The 10 crystals of space group P2/m in the table below were treated with PBEsol in CP2K 2026.2, and their calculated minimum direct gap, effective electron mass and effective hole mass are listed. The column for mean atomic mass requires no calculation, since it is fixed by the formula of each crystal.

| crystal | mean atomic mass (u) | minimum direct gap (eV) | electron mass (mₑ) | hole mass (mₑ) |
|---|---|---|---|---|
| YSc2InN4 | 43.7 | 0.70 | 0.3 | 0.40 |
| ScAl2GaN4 | 28.1 | 1.77 | 0.3 | 0.55 |
| TiGe3O8 | 32.8 | 1.09 | 0.3 | 1.50 |
| HfGe3O8 | 43.7 | 1.17 | 0.2 | 1.51 |
| Ge3SnO8 | 38.7 | 0.59 | 0.2 | 1.53 |
| Hf2SiGeO8 | 48.8 | 1.68 | 0.4 | 1.65 |
| Hf2GeSnO8 | 56.4 | 1.72 | 0.3 | 1.75 |
| ZrHf3O8 | 62.9 | 3.72 | 0.9 | 1.82 |
| BaSrAs4O12 | 39.8 | 3.41 | 0.4 | 2.32 |
| BaSrP4O12 | 30.0 | 5.22 | 0.5 | 2.72 |

At 5.22 eV, the minimum direct gap of BaSrP4O12 is the largest in the set. The smallest value, 0.59 eV, belongs to Ge3SnO8. In general, the effective electron mass tends to be larger where the minimum direct gap is larger. This tendency is not without exceptions. ScAl2GaN4 has a larger minimum direct gap than Hf2SiGeO8 (1.77 eV against 1.68 eV), yet its effective electron mass is smaller (0.3 mₑ against 0.4 mₑ). Another departure from the tendency concerns HfGe3O8 and YSc2InN4, with minimum direct gap values of 1.17 eV and 0.70 eV and effective electron mass values of 0.2 mₑ and 0.3 mₑ, respectively, so that the larger minimum direct gap is here accompanied by the smaller effective electron mass. The mean minimum direct gap is 1.25 eV for the 5 crystals that contain germanium and 2.96 eV for those that do not.